Calculations with PBE+D3 in VASP gave the mean nearest-neighbour distance and band gap shown here for 12 crystals that contain beryllium. The mean atomic mass is not a calculated result. It follows from the chemical formula.

```
crystal       structure  mean nearest-neighbour distance (Å)  mean atomic mass (u)  band gap (eV)
KBe2BO3F2          R-3c                               1.6041                    17          6.210
KBe2BO3F2           R32                               1.6042                    17          6.214
BeCl2              Ibam                               2.0319                    27          6.518
ZnBe3SeS3           R3m                               2.1498                    33          1.500
Be3CdSeS3           R3m                               2.1722                    39          0.857
BeSe        zinc blende                               2.2266                    44          2.619
BeCl2         CdI2 type                               2.2602                    27          5.822
Be3Cd3Se5S         P3m1                               2.3267                    66          0.962
CaBe2P2           P-3m1                               2.3412                    24          0.682
CaBe2AsP           C2/m                               2.3685                    33          0.558
CaBe2As2          P-3m1                               2.4350                    42          0.619
BeCl2          fluorite                               2.5788                    27          1.931
```

A larger band gap mostly goes with a smaller mean nearest-neighbour distance in this set. Against the trend, BeCl2 (CdI2 type), although its band gap (5.822 eV) is larger than that of ZnBe3SeS3 (1.500 eV), has a mean nearest-neighbour distance of 2.2602 Å, which is larger than the 2.1498 Å of ZnBe3SeS3. The comparison of BeCl2 (fluorite) with Be3CdSeS3 is also not in line with the tendency: BeCl2 (fluorite) has the larger band gap of the two (1.931 eV for BeCl2 (fluorite), 0.857 eV for Be3CdSeS3), and nevertheless its mean nearest-neighbour distance is larger (2.5788 Å for BeCl2 (fluorite), 2.1722 Å for Be3CdSeS3). Across the table, the mean nearest-neighbour distance ranges from 1.6041 Å for KBe2BO3F2 (R-3c) to 2.5788 Å for BeCl2 (fluorite).